**Mean nearest-neighbour distance, effective electron mass, density and minimum direct gap of crystals that contain lead**

Calculations with rev-vdW-DF2 in VASP were carried out for 8 crystals that contain lead. The table lists the resulting mean nearest-neighbour distance, effective electron mass, density and minimum direct gap.

```
crystal            mean nearest-neighbour distance (Å)  electron mass (mₑ)  density (g/cm³)  minimum direct gap (eV)
SnPb2Te2Se (P3m1)                               3.1427                0.12            7.500                     0.36
SnPbI6 (R3)                                     2.9601                0.87            5.455                     0.64
ZnPbSe2 (R3m)                                   2.5853                0.23            6.529                     1.02
CdPb3O4 (P4mm)                                  2.3071                0.50            8.613                     1.58
SnPbO2 (Cmc2_1)                                 2.1740                0.28            8.147                     1.71
SnPb3O4 (I4mm)                                  2.2666                0.32            8.412                     1.89
NbInPb2O6 (Pmm2)                                2.0436                0.45            7.851                     2.48
Ti2GePbO6 (P4mm)                                1.9560                1.06            6.014                     2.50
```

As a rule, where the minimum direct gap was larger, the mean nearest-neighbour distance was smaller. SnPb3O4 and SnPbO2 went against this trend. SnPb3O4 had the larger minimum direct gap of the two (1.89 eV against 1.71 eV), yet its mean nearest-neighbour distance was larger: 2.2666 Å against 2.1740 Å. The upper end of the minimum direct gap range was 2.50 eV, for Ti2GePbO6. The lower end was 0.36 eV, for SnPb2Te2Se. It was not determined here whether each crystal could actually be produced. Some existed only as calculated structures.